### Computed elastic constant C44, elastic constant C11, minimum optical phonon frequency and formation energy, crystals of space group P6_3/mmc

Calculated values of elastic constant C44, elastic constant C11, minimum optical phonon frequency and formation energy follow for 8 crystals of space group P6_3/mmc. Method: PET-MAD-S 1.6. Program: UPET 0.3.1.

```
crystal	C44 (GPa)	C11 (GPa)	min. optical phonon at Γ (cm⁻¹)	formation energy (eV/atom)
NaCuAs	13	115	45	-0.31
Ti3SiB2	133	206	97	-0.46
SrPdP	32	143	71	-1.12
NaAuAs	8	117	23	-0.37
NaAgAs	20	119	-59	-0.21
LiBeBi	7	131	-91	-0.04
BeInAs	5	121	-29	-0.01
Ti3SiGe2	108	141	77	-0.50
```

Crystals with a higher minimum optical phonon frequency mostly have a higher elastic constant C44 as well. Not every pair follows the tendency. NaAuAs has a higher minimum optical phonon frequency than NaAgAs (23 cm⁻¹ and -59 cm⁻¹), but its elastic constant C44 is lower (8 GPa and 20 GPa). In the series NaCuAs 13 GPa, NaAgAs 20 GPa, NaAuAs 8 GPa, one element moves down a group, but the elastic constant C44 does not change in one direction throughout. The 4 crystals that contain arsenic have a mean elastic constant C44 of 12 GPa. The others average 70 GPa. The table lists imaginary frequencies as negative values. Where one appears, the structure is not stable in this form.